### Calculation of ionisation energy, minimum direct gap and electron affinity for films that contain aluminium

For 13 films that contain aluminium, the ionisation energy, minimum direct gap and electron affinity were calculated with SIESTA 5.4.2 at the PBEsol level. The results are given in the table. The crystal structures had been relaxed beforehand with r2SCAN.

```json
[
  {"crystal": "ScAlN2(010)", "crystal structure": "Cm", "film": "5.1 Å", "ionisation energy (eV)": 4.2, "minimum direct gap (eV)": 2.106, "electron affinity (eV)": 2.13},
  {"crystal": "YSc2AlInN5(010)", "crystal structure": "Imm2", "film": "6.9 Å", "ionisation energy (eV)": 3.7, "minimum direct gap (eV)": 0.841, "electron affinity (eV)": 2.90},
  {"crystal": "AlN(110)", "crystal structure": "zinc blende", "film": "9.3 Å", "ionisation energy (eV)": 5.7, "minimum direct gap (eV)": 2.958, "electron affinity (eV)": 2.95},
  {"crystal": "Al2CO(11-20)", "crystal structure": "P-6m2", "film": "5.2 Å", "ionisation energy (eV)": 4.8, "minimum direct gap (eV)": 2.497, "electron affinity (eV)": 2.99},
  {"crystal": "Al5As3P2(100)", "crystal structure": "I-4m2", "film": "4.0 Å", "ionisation energy (eV)": 5.6, "minimum direct gap (eV)": 2.130, "electron affinity (eV)": 3.50},
  {"crystal": "AlGaInAs3(11-20)", "crystal structure": "P3m1", "film": "4.2 Å", "ionisation energy (eV)": 5.4, "minimum direct gap (eV)": 1.857, "electron affinity (eV)": 3.53},
  {"crystal": "AlGa2As2P(010)", "crystal structure": "Cm", "film": "4.0 Å", "ionisation energy (eV)": 5.5, "minimum direct gap (eV)": 2.003, "electron affinity (eV)": 3.61},
  {"crystal": "Ga3AlAs4(11-20)", "crystal structure": "P3m1", "film": "8.0 Å", "ionisation energy (eV)": 5.3, "minimum direct gap (eV)": 1.754, "electron affinity (eV)": 3.74},
  {"crystal": "Al2SbP(11-20)", "crystal structure": "P3m1", "film": "18.4 Å", "ionisation energy (eV)": 4.5, "minimum direct gap (eV)": 0.808, "electron affinity (eV)": 3.79},
  {"crystal": "Al3AsPN(010)", "crystal structure": "Imm2", "film": "7.4 Å", "ionisation energy (eV)": 4.7, "minimum direct gap (eV)": 0.702, "electron affinity (eV)": 3.96},
  {"crystal": "Al2In2P3N(11-20)", "crystal structure": "P3m1", "film": "9.6 Å", "ionisation energy (eV)": 5.2, "minimum direct gap (eV)": 0.843, "electron affinity (eV)": 4.33},
  {"crystal": "AlAs(110)", "crystal structure": "zinc blende", "film": "10.0 Å", "ionisation energy (eV)": 5.3, "minimum direct gap (eV)": 1.242, "electron affinity (eV)": 4.48},
  {"crystal": "AlInSbP(11-20)", "crystal structure": "R3m", "film": "6.4 Å", "ionisation energy (eV)": 5.0, "minimum direct gap (eV)": 0.494, "electron affinity (eV)": 4.61}
]
```

Of all entries, AlN(110) has the largest minimum direct gap and AlInSbP(11-20) the smallest, with 2.958 eV and 0.494 eV respectively. The electron affinity and the minimum direct gap are found to change in opposite directions in most cases. Not every pair fits. For AlGa2As2P(010) the electron affinity is 3.61 eV and the minimum direct gap is 2.003 eV. For YSc2AlInN5(010) they are 2.90 eV and 0.841 eV. The minimum direct gap of AlGa2As2P(010) is larger, although its electron affinity is larger. The 4 crystals that contain indium have a mean minimum direct gap of 1.009 eV, while the mean for the others is 1.800 eV.